For 9 crystals that contain copper, minimum direct gaps were calculated with GLLB-SC, using GPAW. The results are collected below. Structure relaxation had been done beforehand with PBE. The mean atomic mass is not a calculated result. It follows from the chemical formula.

```
crystal     structure  minimum direct gap (eV)  mean atomic mass (u)
LiIn2CuSe4        I-4                      1.4                    77
CuBiS2           Pnma                      1.6                    84
Cu3AgBr4        P-43m                      2.1                    77
CuBr         wurtzite                      2.1                    72
InCuGeS4          I-4                      2.5                    54
Cu2PbO2          C2/c                      2.6                    73
AlGaCu2O4       P-3m1                      3.3                    36
TaCu3S4         P-43m                      3.6                    62
AlCuS2          I-42d                      3.6                    39
```

A larger minimum direct gap tends to come with a lower mean atomic mass. TaCu3S4 and AlGaCu2O4 go against this. TaCu3S4 has the larger minimum direct gap (3.6 eV against 3.3 eV), yet its mean atomic mass, 62 u, is higher than that of AlGaCu2O4, 36 u.